### On the density and band gap of crystals of space group Pmm2

The table below lists the density and band gap of 14 crystals of space group Pmm2. All values were calculated with r2SCAN+D3(BJ) in VASP 6.6.1.

```
crystal    density (g/cm³)  band gap (eV)
AlB3N4                2.32          2.967
AlB3PN3               2.42          1.875
Mg3AsP                2.66          1.622
AlGa2BP4              2.91          1.218
GaB3AsN3              3.73          1.133
SnPbO2                7.96          0.318
AlB3As4               3.69          0.236
AlB3P4                2.12          0.174
VW3S8                 6.72          0.000
TaW3Se8               9.05          0.000
VReMo2S8              5.49          0.000
AlAuTeSe              7.21          0.000
AlB3Sb4               4.47          0.000
NbReWMoS8             6.30          0.000
```

On the whole, the crystals with the higher density are those with the smaller band gap. Compare SnPbO2 with AlB3Sb4. The density is 7.96 g/cm³ for SnPbO2 and 4.47 g/cm³ for AlB3Sb4. The band gap, however, is 0.318 eV for SnPbO2 and 0.000 eV for AlB3Sb4, so it is larger for SnPbO2. For the 3 crystals that contain nitrogen, the mean band gap is 1.992 eV. It is 0.324 eV for all other crystals.